Debye temperature, elastic constant C44, bulk modulus and birefringence of crystals of space group R3m

Here are 6 crystals of space group R3m. For each I give the Debye temperature, elastic constant C44, bulk modulus and birefringence as I calculated them at the PBEsol level with VASP.

```
crystal,elastic Debye temperature (K),C44 (GPa),bulk modulus (GPa),"birefringence, extraordinary less ordinary index"
MgScGaO4,595.5,73.6,168,-0.078
YAlO3,606.9,113.6,182,-0.067
Be3CdSe3S,351.4,32.4,74,-0.009
GaAlN2,724.8,95.1,195,-0.002
Al5As3P2,428.7,36.8,78,-0.002
VGa3O7,483.9,57.3,142,0.002
```

Of all the crystals here, GaAlN2 has the highest Debye temperature, 724.8 K, and Be3CdSe3S the lowest Debye temperature, 351.4 K. Every crystal holds the same place in the list whether I sort by Debye temperature or by bulk modulus. For the 3 crystals that contain gallium I get a mean Debye temperature of 601.4 K, against 462.3 K for all the others.